CP2K was used to calculate the minimum direct gap, mean nearest-neighbour distance and energy above the bulk of 14 single layers with rev-vdW-DF2, and the results were entered in the table.

| crystal | minimum direct gap (eV) | mean nearest-neighbour distance (Å) | energy above the bulk (J/m²) |
|---|---|---|---|
| BN | 4.700 | 1.45 | 0.36 |
| BAs | 0.824 | 1.96 | 0.33 |
| HfTiN2Cl2 | 1.173 | 2.19 | 0.24 |
| MoSeS | 1.626 | 2.46 | 0.48 |
| WMoSe3S | 1.609 | 2.48 | 0.40 |
| PtSnSe3S | 1.262 | 2.52 | 0.37 |
| WSe2 | 1.596 | 2.55 | 0.37 |
| Sn2Se3S | 0.840 | 2.70 | 0.32 |
| GeBiSbS4 | 1.150 | 2.74 | 0.37 |
| ScSbTeSe2 | 1.347 | 2.83 | 0.47 |
| AlCuSb4Te8 | 0.474 | 2.91 | 0.39 |
| PbBi2Se4 | 1.177 | 2.98 | 0.36 |
| SnBiSbTe4 | 0.925 | 3.13 | 0.36 |
| PbI2 | 2.970 | 3.30 | 0.18 |

No crystal in the table exceeded BN in minimum direct gap, which came to 4.700 eV, and none fell below AlCuSb4Te8, at 0.474 eV. In these data, the mean nearest-neighbour distance did not follow the minimum direct gap in any recognisable way. For BAs the minimum direct gap came to 0.824 eV and for Sn2Se3S to 0.840 eV, almost the same, yet the mean nearest-neighbour distance was 1.96 Å for BAs and 2.70 Å for Sn2Se3S.